The table lists 18 crystals that contain lithium together with their elastic constant C44, longitudinal speed of sound and volume per atom, as calculated with PET-MAD-S 1.6+D3(BJ) in UPET.

| crystal | C44 (GPa) | longitudinal speed of sound (km/s) | volume per atom (Å³) |
|---|---|---|---|
| LiIn3P2Te2 (P-4m2) | 20 | 3.729 | 28.448 |
| BaLiTeF (P4/nmm) | 31 | 3.857 | 24.220 |
| Li2AgPSe4 (I-42m) | 15 | 3.596 | 22.532 |
| LiAsCl6 (R-3) | 11 | 3.795 | 21.680 |
| NaLiSe (P4/nmm) | 21 | 4.498 | 21.011 |
| Li2GaInS4 (I-42m) | 27 | 4.879 | 20.740 |
| LiSbS2 (P-3m1) | 24 | 4.627 | 20.051 |
| SrLi2HfGe2 (P-62m) | 59 | 4.463 | 19.803 |
| LiGaS2 (I-42d) | 36 | 5.200 | 19.584 |
| LiHgP (half-Heusler) | 42 | 3.829 | 18.544 |
| Li5Br2Cl3 (R-3m) | 22 | 4.784 | 17.703 |
| LiZrAlPd (F-43m) | 83 | 5.689 | 15.635 |
| LiHfAlPd (F-43m) | 92 | 4.941 | 15.369 |
| LiTiAlPd (F-43m) | 97 | 6.099 | 14.139 |
| LiBiF4 (R-3m) | 30 | 3.601 | 13.412 |
| Li2BiSbO6 (R3) | 103 | 6.033 | 10.746 |
| Li2VBiO6 (R3) | 52 | 5.704 | 10.144 |
| LiAsH6 (R-3) | 16 | 3.788 | 8.785 |

As a rough rule here, the higher the elastic constant C44, the higher the longitudinal speed of sound. Compare LiHgP with Li5Br2Cl3. The elastic constant C44 is higher for LiHgP (42 GPa against 22 GPa), but the longitudinal speed of sound of LiHgP is lower (3.829 km/s against 4.784 km/s).